This table holds elastic constant C11, Young's modulus, minimum optical phonon frequency and maximum zone-centre phonon frequency without LO shift for 7 crystals of space group R-3c. The values come from PET-MAD-S 1.6 calculations run in UPET 0.3.1.

```json
[
  {"crystal": "Al2O3", "C11 (GPa)": 474, "Young's modulus (GPa)": 386.7, "min. optical phonon at Γ (cm⁻¹)": 302.63, "max. phonon at Γ, no LO shift (cm⁻¹)": 745.0},
  {"crystal": "VAl5", "C11 (GPa)": 173, "Young's modulus (GPa)": 173.5, "min. optical phonon at Γ (cm⁻¹)": 160.35, "max. phonon at Γ, no LO shift (cm⁻¹)": 404.0},
  {"crystal": "Ga2O3", "C11 (GPa)": 396, "Young's modulus (GPa)": 259.7, "min. optical phonon at Γ (cm⁻¹)": 157.68, "max. phonon at Γ, no LO shift (cm⁻¹)": 684.8},
  {"crystal": "In2O3", "C11 (GPa)": 294, "Young's modulus (GPa)": 184.2, "min. optical phonon at Γ (cm⁻¹)": 131.09, "max. phonon at Γ, no LO shift (cm⁻¹)": 610.9},
  {"crystal": "MgSiO3", "C11 (GPa)": 266, "Young's modulus (GPa)": 157.6, "min. optical phonon at Γ (cm⁻¹)": 125.93, "max. phonon at Γ, no LO shift (cm⁻¹)": 1078.5},
  {"crystal": "ScBS3", "C11 (GPa)": 148, "Young's modulus (GPa)": 94.6, "min. optical phonon at Γ (cm⁻¹)": 89.77, "max. phonon at Γ, no LO shift (cm⁻¹)": 816.0},
  {"crystal": "ScBSe3", "C11 (GPa)": 125, "Young's modulus (GPa)": 82.8, "min. optical phonon at Γ (cm⁻¹)": 61.09, "max. phonon at Γ, no LO shift (cm⁻¹)": 717.8}
]
```

The highest Young's modulus in the table belongs to Al2O3, at 386.7 GPa. At the other end is ScBSe3, with 82.8 GPa. The elastic constant C11 and the Young's modulus tend to rise together: a higher elastic constant C11 usually comes with a higher Young's modulus. Compare MgSiO3 with VAl5. With 266 GPa, MgSiO3 has a higher elastic constant C11 than VAl5 (173 GPa), and still its Young's modulus of 157.6 GPa is lower than that of VAl5, which is 173.5 GPa.